# Calculated Poisson's ratio, c-axis Drude plasma energy, elastic constant C44 and c-axis product of resistivity and mean free path of crystals that contain carbon

Each row of the table is one of 17 crystals that contain carbon, with its Poisson's ratio, c-axis Drude plasma energy, elastic constant C44 and c-axis product of resistivity and mean free path as obtained from PBEsol calculations in VASP.

```
crystal,structure,Poisson's ratio,c-axis Drude plasma energy (eV),C44 (GPa),c-axis product of resistivity and mean free path (×10⁻¹⁶ Ω m²)
Zr2Nb2CN,P4mm,0.310,2.411,62.2,25.76
TiV2CN2,P-6m2,0.230,2.433,170.3,19.89
NbAlC2,R-3m,0.266,4.575,93.5,17.34
NbMo2CN2,P-6m2,0.227,3.853,224.2,16.42
VAlC2,R-3m,0.254,4.062,130.7,16.36
HfV2C3,P-3m1,0.213,3.657,236.9,16.33
WMoC2,P-3m1,0.238,3.934,329.1,15.49
TaMo2C2N,P-3m1,0.312,4.298,135.2,15.40
Zr2HfCN2,P-3m1,0.223,6.184,197.9,11.01
ZrVC2,P-6m2,0.341,4.958,130.2,10.08
HfTiAsC,P4/mmm,0.241,5.340,72.1,10.03
ZrAlC2,R-3m,0.318,5.204,52.0,8.82
TiNb2C3,P-3m1,0.213,6.330,234.6,8.70
TiNbC,R3m,0.417,4.801,10.7,8.11
HfTi2CN2,I4/mmm,0.212,6.558,178.0,7.99
HfTaCN,P4/mmm,0.236,8.088,152.8,6.99
ScC2,P6/mmm,0.233,7.888,157.7,5.58
```

- The elastic constant C44 mostly runs against the Poisson's ratio, so that a higher Poisson's ratio tends to come with a lower elastic constant C44.
- HfTi2CN2 and WMoC2 are one counterexample. The Poisson's ratio of WMoC2 (0.238) is higher than that of HfTi2CN2 (0.212), but the elastic constant C44 of WMoC2 (329.1 GPa) is higher than that of HfTi2CN2 (178.0 GPa).
- Likewise, TaMo2C2N has a higher Poisson's ratio than HfTiAsC (0.312 and 0.241), while its elastic constant C44 is higher than that of HfTiAsC (135.2 GPa and 72.1 GPa).
- Taken together, the 3 crystals in the table that contain molybdenum have a mean elastic constant C44 of 229.5 GPa. For the other crystals, the mean is 134.3 GPa.